Using UPET, we computed the bulk modulus, Grüneisen parameter and mean nearest-neighbour distance of 11 crystals of space group I4mm at the PET-OMAD-S level. The results are listed in the table.

```
crystal	bulk modulus (GPa)	Grüneisen parameter at 300 K	mean nearest-neighbour distance (Å)
ZrHf2C2N	234	1.7	2.2775
KNa3Mg4Sb4	26	1.5	3.0171
TiTaNbC3	276	1.6	2.1572
K4Li4Te3S	19	1.2	2.8817
K4Li4SeS3	28	1.3	2.7406
Sr4H4BrCl3	40	1.7	2.6603
LaIrSi3	123	2.1	2.5194
K4Mg4Sb3P	23	1.2	3.0011
VSiGe	158	1.7	2.5663
K4Mg4SbP3	27	1.3	2.9091
K4Li4TeS3	25	1.3	2.7632
```

For the majority of entries, a crystal whose bulk modulus is higher than that of another has a smaller mean nearest-neighbour distance. This trend is not without exceptions. KNa3Mg4Sb4 has a higher bulk modulus than K4Li4Te3S (26 GPa against 19 GPa), yet its mean nearest-neighbour distance is larger (3.0171 Å against 2.8817 Å). A similar inversion also appears for K4Mg4SbP3 relative to K4Li4TeS3: its bulk modulus is higher (27 GPa against 25 GPa), while its mean nearest-neighbour distance of 2.9091 Å is larger than the value of 2.7632 Å obtained for K4Li4TeS3. With a mean nearest-neighbour distance of 3.0171 Å, KNa3Mg4Sb4 stands at the upper end of the range, while TiTaNbC3, at 2.1572 Å, marks the lower end.